# Crystals that contain antimony: net spin moment per atom and volume per atom

VASP calculations at the PBE level provide the net spin moment per atom and volume per atom listed here for 13 crystals that contain antimony. The column for mean atomic mass is derived from the formula alone.

```json
[
  {"crystal": "InCoAgSb", "structure": "Pmn2_1", "net moment per atom (μB)": 0.12, "mean atomic mass (u)": 101, "volume per atom (Å³)": 20.31},
  {"crystal": "La3Mn3Sb4", "structure": "Fdd2", "net moment per atom (μB)": 0.00, "mean atomic mass (u)": 107, "volume per atom (Å³)": 25.50},
  {"crystal": "V5Sb3P", "structure": "P6_3/mcm", "net moment per atom (μB)": 0.33, "mean atomic mass (u)": 72, "volume per atom (Å³)": 16.32},
  {"crystal": "Y5CoSb3", "structure": "P6_3/mcm", "net moment per atom (μB)": 0.02, "mean atomic mass (u)": 97, "volume per atom (Å³)": 25.57},
  {"crystal": "VIrSb", "structure": "Pbca", "net moment per atom (μB)": 0.00, "mean atomic mass (u)": 122, "volume per atom (Å³)": 18.05},
  {"crystal": "BaCo2BiSb", "structure": "P4/nmm", "net moment per atom (μB)": 0.00, "mean atomic mass (u)": 117, "volume per atom (Å³)": 22.84},
  {"crystal": "CoPdSn2Sb4", "structure": "C2/m", "net moment per atom (μB)": 0.00, "mean atomic mass (u)": 111, "volume per atom (Å³)": 25.35},
  {"crystal": "TlNi2Sb", "structure": "Cmc2_1", "net moment per atom (μB)": 0.00, "mean atomic mass (u)": 111, "volume per atom (Å³)": 17.39},
  {"crystal": "Mn5NiSb5As4", "structure": "P4/n", "net moment per atom (μB)": 0.94, "mean atomic mass (u)": 83, "volume per atom (Å³)": 18.04},
  {"crystal": "V2Ru3Sb4", "structure": "P6_3/mmc", "net moment per atom (μB)": 0.41, "mean atomic mass (u)": 99, "volume per atom (Å³)": 18.90},
  {"crystal": "LaFe2SbO6", "structure": "R3", "net moment per atom (μB)": 0.60, "mean atomic mass (u)": 47, "volume per atom (Å³)": 12.03},
  {"crystal": "Mn5CoSb9", "structure": "P4/n", "net moment per atom (μB)": 1.03, "mean atomic mass (u)": 95, "volume per atom (Å³)": 20.70},
  {"crystal": "FeSb", "structure": "P6/mmm", "net moment per atom (μB)": 0.00, "mean atomic mass (u)": 89, "volume per atom (Å³)": 18.32}
]
```

As a rule, a larger net spin moment per atom goes with a lower mean atomic mass in this table, though not in every case. InCoAgSb and FeSb go against this tendency. The net spin moment per atom of InCoAgSb is larger (0.12 μB against 0.00 μB), but its mean atomic mass is higher (101 u against 89 u). Mn5CoSb9 and V5Sb3P also run against the trend. With 1.03 μB against 0.33 μB, Mn5CoSb9 has the larger net spin moment per atom, but its mean atomic mass of 95 u is higher than the 72 u found for V5Sb3P. Net spin moment per atom averages 0.66 μB among the 3 crystals that contain manganese and 0.15 μB among the others.

Whether every crystal listed here can actually be made is not settled by these calculations. Some are known only on paper.